# Calculated elastic constant C13 and Debye temperature of crystals that contain nitrogen

We report here the elastic constant C13 and Debye temperature of 7 crystals that contain nitrogen, each calculated with optB88-vdW in CP2K 2026.2.

```
crystal  structure  C13 (GPa)  elastic Debye temperature (K)
AgAsN2       I-42d       99.8                          348.3
GeSnN2        R-3m       68.3                          451.6
HgSiPN        P3m1       49.6                          319.7
NbN      NiAs type      155.8                          690.7
GaN       wurtzite       79.5                          603.2
YGaN2        P-4m2      110.1                          344.6
Hf2CN4       P-3m1      118.4                          292.1
```

Of all entries, NbN has the highest elastic constant C13 (155.8 GPa) and HgSiPN the lowest (49.6 GPa). Comparing the elastic constant C13 with the Debye temperature across the table reveals no clear trend.